Density, mean nearest-neighbour distance and band gap of crystals that contain aluminium

Each row is one of 9 crystals that contain aluminium, and the columns give its density, mean nearest-neighbour distance and band gap as calculated with AM05 using SIESTA.

| crystal | density (g/cm³) | mean nearest-neighbour distance (Å) | band gap (eV) |
|---|---|---|---|
| AlCu (CsCl type) | 5.82 | 2.560 | 0.00 |
| Y2AlSi2Sn (C2/m) | 5.13 | 2.766 | 0.00 |
| Al2Ga3Sb5 (I-4m2) | 4.94 | 2.669 | 0.46 |
| YAl4N5 (I4/mmm) | 4.46 | 1.990 | 0.51 |
| AlGa3SbP3 (R3m) | 4.13 | 2.404 | 0.00 |
| AlCuS2 (I-42d) | 3.48 | 2.284 | 1.98 |
| ScAl (CsCl type) | 3.16 | 2.906 | 0.00 |
| Al3SbP2 (P3m1) | 3.12 | 2.425 | 0.29 |
| Sc2Al (P6_3/mmc) | 3.11 | 2.888 | 0.00 |

There is no clear tendency between mean nearest-neighbour distance and density among these crystals. The density ranges from 3.11 g/cm³ for Sc2Al up to 5.82 g/cm³ for AlCu. Keep in mind that AM05 usually gives band gaps below the measured values.